Listed here are 13 aluminium-doped crystals together with their maximum atomic spin moment and distance to the site's neighbours, which were obtained from PBEsol calculations in Quantum ESPRESSO 7.5.

| crystal | crystal structure | defect | max. spin moment of an atom (μB) | mean distance to neighbours (Å) |
|---|---|---|---|---|
| SiCO4 | P1 | Al-doped, cell of 24 atoms | 0.1 | 1.749 |
| GeO2 | P4_12_12 | Al-doped, cell of 24 atoms | 0.2 | 1.751 |
| Hf2GeO6 | C222 | Al-doped, cell of 36 atoms | 0.2 | 1.751 |
| Y2Si2O7 | C2/m | Al-doped, cell of 33 atoms | 0.3 | 1.754 |
| Ge3Sb2O9 | – | Al-doped, sheet, cell of 28 atoms | 0.2 | 1.758 |
| Li2SiO3 | Cmc2_1 | Al-doped, cell of 36 atoms | 0.2 | 1.760 |
| Si3N4 | I-43d | Al-doped, cell of 28 atoms | 0.1 | 1.860 |
| Si2GeN4 | Cc | Al-doped, cell of 28 atoms | 0.1 | 1.881 |
| CrO2 | P4_2/mnm | Al-doped, cell of 24 atoms | 1.7 | 1.893 |
| Mn3Zn2O8 | P6_3mc | Al-doped, cell of 26 atoms | 2.3 | 1.934 |
| CoNiSi | half-Heusler | Al-doped, cell of 24 atoms | 1.0 | 2.377 |
| Cr2CuSe4 | spinel | Al-doped, cell of 28 atoms | 2.7 | 2.397 |
| MnTe | NiAs type | Al-doped, cell of 36 atoms | 3.9 | 2.913 |

Crystals with a larger maximum atomic spin moment tend to have a larger distance to the site's neighbours as well. This does not hold for Al-doped Y2Si2O7 compared with Al-doped Si2GeN4. With a larger maximum atomic spin moment, 0.3 μB versus 0.1 μB, Al-doped Y2Si2O7 nonetheless has a smaller distance to the site's neighbours, 1.754 Å versus 1.881 Å. Likewise, Al-doped GeO2 shows the larger maximum atomic spin moment when compared with Al-doped Si3N4 (0.2 μB and 0.1 μB, respectively), but its distance to the site's neighbours is smaller (1.751 Å against 1.860 Å).